Defect formation energy and maximum shift of a host atom of point defects in crystals that contain nitrogen

7 point defects in crystals that contain nitrogen were calculated with MACE-MPA-0 in MACE 0.3.16. The table gives their defect formation energy and maximum shift of a host atom.

```
crystal,crystal structure,defect,defect formation energy (eV),max. shift of a host atom (Å)
Zr3Hf3CN5,P2/m,"Hf-on-Zr antisite (next to 6 N), cell of 24 atoms",-0.15,0.051
HfTaCr4N6,P3m1,"Cr-on-Ta antisite, cell of 48 atoms",0.61,0.130
Hf3Ti3C2N4,Cm,"C vacancy (next to 4 Hf and 2 Ti), cell of 35 atoms",1.91,0.154
Al2Ga3InN6,Cm,"N interstitial, cell of 25 atoms",3.27,0.732
YSc2GaN4,Pmmm,"Ga vacancy, cell of 31 atoms",4.22,0.240
ScAl2InN4,P3m1,"Al vacancy (site 2 of 2), cell of 31 atoms",7.84,0.434
Y3Sc2AlN6,P3m1,"Sc vacancy (site 2 of 2), cell of 35 atoms",8.34,0.190
```

As a rule, the entries with higher defect formation energies also show larger maximum shifts of a host atom. The Sc vacancy in Y3Sc2AlN6 and the N interstitial in Al2Ga3InN6 go against this: the Sc vacancy in Y3Sc2AlN6 has the higher defect formation energy (8.34 eV against 3.27 eV), yet its maximum shift of a host atom is smaller, 0.190 Å against 0.732 Å.

The defects carry no charge. Each energy assumes atoms are exchanged with the pure elements.